Using VASP at the SCAN level, we calculated the densities of states near the Fermi level of 7 crystals that contain tin. The table summarizes the results. Prior relaxation of the structures used PBE. The mean atomic mass requires no calculation, as the formula determines it.

```
crystal     structure  mean atomic mass (u)  DOS within 0.2 eV of the Fermi level (states/eV per atom)
Ge3Sn            P3m1                  84.1                                                      0.171
Ge4Sn           I-4m2                  81.8                                                      0.051
Ge2Sn5C3         P3m1                  77.5                                                      0.209
Nb3Ge2SnC2       P3m1                  70.8                                                      0.685
Mn6GaSn         P-6m2                  64.8                                                      0.873
ZrNbSnS6         P3m1                  55.0                                                      0.244
GeSnN2           R-3m                  54.8                                                      0.262
```

In most cases, the mean atomic mass is lower where the density of states near the Fermi level is higher. Compared with ZrNbSnS6, Nb3Ge2SnC2 has a higher density of states near the Fermi level, 0.685 states/eV per atom against 0.244 states/eV per atom, and nevertheless a higher mean atomic mass, 70.8 u against 55.0 u. With 0.873 states/eV per atom, Mn6GaSn shows the highest density of states near the Fermi level. Ge4Sn shows the lowest, with 0.051 states/eV per atom.